## Crystals of space group Pm and their calculated band gap and effective hole mass

The table below gives band gap and effective hole mass for 8 crystals of space group Pm. All values were obtained from PBE calculations carried out in GPAW. All structures used here were relaxed beforehand with PBEsol.

| crystal | band gap (eV) | hole mass (mₑ) |
|---|---|---|
| Zn3HgSe4 | 0.57 | 0.18 |
| ZnAl2SnN4 | 0.82 | 0.51 |
| Al3GaInAs2P3 | 1.02 | 0.30 |
| AlGaAsP | 1.24 | 0.22 |
| Al2Ga4As3P3 | 1.28 | 0.18 |
| MgScGaSnN4 | 1.30 | 0.71 |
| ZnAl2GeN4 | 1.57 | 0.72 |
| ZnAl2SiN4 | 2.47 | 0.96 |

As a rule, though not without exceptions, the crystals with the larger band gaps also show the larger effective hole masses. An example that departs from the trend is Al2Ga4As3P3. Its band gap of 1.28 eV lies above the 0.82 eV of ZnAl2SnN4, yet its effective hole mass is smaller: 0.18 mₑ against 0.51 mₑ.

A similar band gap does not imply a similar effective hole mass, as Al2Ga4As3P3 and MgScGaSnN4 show: 1.28 eV and 1.30 eV in band gap, but 0.18 mₑ and 0.71 mₑ in effective hole mass. Averaged over the 4 crystals that contain nitrogen, the effective hole mass is 0.72 mₑ. For the remaining crystals, the average is 0.22 mₑ. In the series ZnAl2SiN4 0.96 mₑ, ZnAl2GeN4 0.72 mₑ, ZnAl2SnN4 0.51 mₑ, only one element changes, moving down a group of the periodic table, and the effective hole mass falls at each step.

Calculations of this kind do not show whether all of these crystals can be made, and some of them exist only on paper.